The table below lists the shear modulus and formation energy of 7 crystals of space group P-6m2, calculated with MACE-MPA-0 in MACE.

| crystal | shear modulus (GPa) | formation energy (eV/atom) |
|---|---|---|
| Cs6CuAgO2 | 3 | −0.56 |
| AgAu2Sn3 | 13 | −0.12 |
| CdCu2Sn | 15 | 0.07 |
| Cu2SnBi | 21 | 0.05 |
| Ca3ZnO4 | 29 | −2.59 |
| TaCrC2 | 42 | −0.04 |
| Cr3Fe3Ge2 | 54 | −0.01 |

Sorting the entries by formation energy gives no recognizable pattern in the shear modulus. Of all entries, CdCu2Sn has the highest formation energy (0.07 eV/atom) and Ca3ZnO4 the lowest (−2.59 eV/atom).